Listed below are the outward shift of the neighbours and gap between filled and empty levels of 9 point defects in crystals that contain tungsten, each of them calculated at the GFN1-xTB level with tblite 0.8.0.

```
crystal,crystal structure,defect,mean outward shift of neighbours (Å),gap between filled and empty levels (eV)
W2Mo2Se5S3,P3m1,"W-on-Mo antisite (next to 3 S and 3 Se), cell of 36 atoms",-0.034,0.7
W3MoSe5S3,P3m1,"S-on-Se antisite (site 2 of 5), cell of 36 atoms",-0.031,1.0
W3MoSe7S,P3m1,"S-on-Se antisite (site 7 of 7), cell of 36 atoms",-0.034,1.2
W3Se2S4,P3m1,"Se-on-S antisite (site 4 of 4), cell of 36 atoms",0.019,1.3
W2SeS3,Pmm2,"S-on-Se antisite, cell of 24 atoms",-0.015,1.6
WMo3Se6S2,P3m1,"Se vacancy (site 4 of 6), cell of 35 atoms",-0.185,0.5
W2Se3S,P3m1,"Se-on-S antisite, cell of 24 atoms",0.021,1.3
WS2,P6_3/mmc,"S vacancy, +2.4% biaxial strain in the (0001) plane, cell of 23 atoms",-0.059,0.2
WMo3Se8,Pmm2,"W-on-Mo antisite (site 1 of 3), cell of 24 atoms",-0.040,1.2
```

Of all the crystals listed, the Se-on-S antisite in W2Se3S shows the largest outward shift of the neighbours (0.021 Å), while the smallest outward shift of the neighbours belongs to the Se vacancy in WMo3Se6S2 (-0.185 Å). There is a general tendency for the outward shift of the neighbours to increase along with the gap between filled and empty levels: a larger gap between filled and empty levels usually goes together with a larger outward shift of the neighbours. The S-on-Se antisite in W3MoSe7S runs against this tendency: its gap between filled and empty levels of 1.2 eV is larger than that of the S-on-Se antisite in W3MoSe5S3 (1.0 eV), yet its outward shift of the neighbours, -0.034 Å, is smaller than the -0.031 Å found for the S-on-Se antisite in W3MoSe5S3. Averaging the outward shift of the neighbours separately gives -0.065 Å for the 5 crystals that contain molybdenum and -0.008 Å for the rest of the table.